## Films that contain oxygen and their ionisation energy, electron affinity and minimum direct gap

The table below lists the ionisation energy, electron affinity and minimum direct gap of 11 films that contain oxygen. All values were calculated with PBE0 in the unnamed code. The calculations used structures that had previously been relaxed with PBE.

```
crystal          crystal structure    film  ionisation energy (eV)  electron affinity (eV)  minimum direct gap (eV)
Sr2TiSnO6(100)                I4/m   5.6 Å                    6.85                    1.66                      5.3
MgAlInO4(11-20)                R3m   5.0 Å                    6.96                    3.13                      3.8
ScAl2InO6(010)              P2_1/c   5.1 Å                    7.58                    3.08                      4.5
MgGeO3(001)                   C2/m  22.9 Å                    7.79                    4.00                      3.8
V2Cd2O7(110)                  C2/m  16.6 Å                    8.57                    3.77                      5.0
ScPO4(100)                     I-4  11.4 Å                    8.09                    2.93                      5.2
ZnCd3O4(010)                  C2/m   4.9 Å                    5.83                    4.17                      1.7
MgTiO3(11-20)                  R-3  10.2 Å                    8.28                    3.02                      5.3
SrCaTi2O6(100)               I-42m  10.9 Å                    7.60                    2.75                      4.9
ZrTi3O8(100)                  Cmmm   9.9 Å                    8.83                    5.10                      3.7
Mg2CdO3(10-10)               P-3m1  10.8 Å                    4.52                    3.08                      1.5
```

Although the electron affinity of MgAlInO4(11-20), 3.13 eV, was close to that of Mg2CdO3(10-10), 3.08 eV, their minimum direct gap differed markedly, at 3.8 eV and 1.5 eV. A tendency was apparent for the minimum direct gap to be smaller in crystals whose electron affinity was larger. An exception to this tendency was MgGeO3(001): its electron affinity was larger than that of Mg2CdO3(10-10) (4.00 eV against 3.08 eV), yet its minimum direct gap was larger (3.8 eV against 1.5 eV). V2Cd2O7(110) and ScAl2InO6(010) also departed from the tendency: the electron affinity of V2Cd2O7(110) was larger (3.77 eV compared with 3.08 eV), but its minimum direct gap (5.0 eV) was larger than the minimum direct gap of ScAl2InO6(010) (4.5 eV). For the rest of the table the mean minimum direct gap was 4.6 eV, whereas for the 3 crystals that contain cadmium it was 2.7 eV.